# Calculated mean nearest-neighbour distance, band gap and formation energy for crystals that contain lead

This table covers mean nearest-neighbour distance, band gap and formation energy for 8 crystals that contain lead. The numbers come from calculations. They were run in GPAW with PW91.

```
crystal,structure,mean nearest-neighbour distance (Å),band gap (eV),formation energy (eV/atom)
YPbPS,P4/mmm,2.9016,0.000,-1.085
PbS,rock salt,2.9964,0.423,-0.566
PbSe,rock salt,3.1002,0.369,-0.574
SrPbF4,P4/mmm,2.5474,4.275,-3.173
PbTe,rock salt,3.2734,0.775,-0.409
TaPbSe2,P-6m2,2.7250,0.000,-0.676
Mg2Pb,antifluorite,2.9848,0.000,-0.116
SrPbF4,R-3m,2.5415,4.615,-3.173
```

PbTe has the largest mean nearest-neighbour distance in the table, at 3.2734 Å. SrPbF4 (R-3m) has the smallest, at 2.5415 Å. There is a trend here. Where the mean nearest-neighbour distance is larger, the formation energy is mostly higher as well. PbSe and Mg2Pb break this trend. PbSe has the larger mean nearest-neighbour distance of the two, 3.1002 Å against 2.9848 Å. Yet its formation energy is lower: -0.574 eV/atom against -0.116 eV/atom. One element moves down its group in PbS 2.9964 Å, PbSe 3.1002 Å, PbTe 3.2734 Å. Each step raises the mean nearest-neighbour distance.